Calculated band gaps of crystals of three elements

The band gaps shown below were not measured but calculated, with PBE+D2 in Quantum ESPRESSO, for 9 crystals of three elements. Before these calculations, the crystal structures had already been relaxed with a different method, PBE. The values of mean atomic mass are not outcomes of the calculations but follow from the formula of each crystal.

| crystal | mean atomic mass (u) | band gap (eV) |
|---|---|---|
| TiSiO4 (P2) | 23.32 | 3.91 |
| ZrTiO4 (P2_12_12) | 33.85 | 2.71 |
| YIn2N3 (P-3m1) | 60.09 | 0.73 |
| Ga2AsP (R3m) | 61.34 | 0.72 |
| Ge3Sn3N8 (Pm) | 49.01 | 0.56 |
| Sc5Al3N8 (Pm) | 26.11 | 0.49 |
| MnAl2Ni (P4/mmm) | 41.90 | 0.00 |
| Si6GeC (R3) | 31.64 | 0.00 |
| Sc3S2N (Immm) | 35.50 | 0.00 |

Sorting the table by mean atomic mass leaves the values of band gap in no recognisable order, so the two appear unrelated in this set.